## Calculated density and maximum zone-centre phonon frequency without LO shift of crystals that contain titanium

This table covers 12 crystals that contain titanium. For each it gives density and maximum zone-centre phonon frequency without LO shift, as calculated with MACE-MPA-0 using MACE.

```
crystal	structure	density (g/cm³)	max. phonon at Γ, no LO shift (cm⁻¹)
TiCr2MoN4	P2/m	6.959	461
BaCaTi2O6	R3m	4.815	799
SrTi2GeO6	P4/mmm	4.846	733
Sr3TiSnO7	I4mm	5.354	721
PbTiO3	cubic perovskite	8.012	458
Sr2TiSnO6	I4/m	5.627	743
TiNi2Au	Heusler	10.958	191
SrCaTiO4	I4mm	4.251	581
HfTi2VO8	Imm2	5.599	754
TiAgPd2	Pmmn	9.651	216
Ti2TaAlW4	P4/mmm	13.438	289
RbLuTi2O6	Amm2	6.034	764
```

The density ranges from 4.251 g/cm³ for SrCaTiO4 to 13.438 g/cm³ for Ti2TaAlW4. A higher maximum zone-centre phonon frequency without LO shift goes with a lower density in most cases here. RbLuTi2O6 and SrCaTiO4 go against this. The maximum zone-centre phonon frequency without LO shift of RbLuTi2O6 is higher, 764 cm⁻¹ against 581 cm⁻¹. Yet its density is higher, 6.034 g/cm³ against 4.251 g/cm³.